### Density of states near the Fermi level, distance to the site's neighbours and change in volume per atom for a set of point defects in crystals that contain nitrogen

For each of 12 point defects in crystals that contain nitrogen, the table shows the density of states near the Fermi level, distance to the site's neighbours and change in volume per atom. These figures were computed with PBEsol, using VASP.

```
crystal,crystal structure,defect,DOS within 0.4 eV of the Fermi level (states/eV per atom),mean distance to neighbours (Å),change in volume (%)
HfN,rock salt,12.5% Li,0.21,2.2615,-1.517
ZrHfN2,P-3m1,"Mo-doped, cell of 32 atoms",0.30,2.2232,-0.986
Zr4Al2CN,P-3m1,"Hf-doped, cell of 32 atoms",0.38,2.2095,-0.304
NbMoN2,P-3m1,"Mn-doped, cell of 32 atoms",0.37,2.2067,-0.304
TaWMoN3,P3m1,"Na-doped, cell of 24 atoms",0.32,2.2881,-0.227
TaVN2,P-6,16.7% Nb,0.24,2.1553,-0.070
TaN,NiAs type,"O-doped, −1.5% biaxial strain in the (0001) plane, cell of 36 atoms",0.25,2.2437,0.318
TiNbCN,P3m1,25% B,0.72,2.2333,1.581
TaNb4N5,Amm2,25% Zr,0.29,2.2803,2.365
Hf2Ti6CN7,I4/mmm,"Pb-doped, cell of 32 atoms",0.39,2.3450,4.350
Hf2Ti3CN4,R3m,25% S,0.39,2.5800,10.433
TaW2N3,P-6m2,16.7% O,0.36,2.4178,10.707
```

There is a broad trend in the table. A larger change in volume per atom tends to go with a larger distance to the site's neighbours, though not in every case. TaVN2 with 16.7% Nb and HfN with 12.5% Li go against this. Although TaVN2 with 16.7% Nb has the larger change in volume per atom of the two (−0.070 % and −1.517 %), its distance to the site's neighbours of 2.1553 Å is smaller than the 2.2615 Å of HfN with 12.5% Li. TiNbCN with 25% B and Na-doped TaWMoN3 form a further exception. For TiNbCN with 25% B the change in volume per atom is 1.581 % and for Na-doped TaWMoN3 it is −0.227 %, so TiNbCN with 25% B has the larger change in volume per atom. Even so, the distance to the site's neighbours of TiNbCN with 25% B, 2.2333 Å, is smaller than that of Na-doped TaWMoN3, 2.2881 Å. Among these crystals, Hf2Ti3CN4 with 25% S has the largest distance to the site's neighbours (2.5800 Å) and TaVN2 with 16.7% Nb the smallest distance to the site's neighbours (2.1553 Å).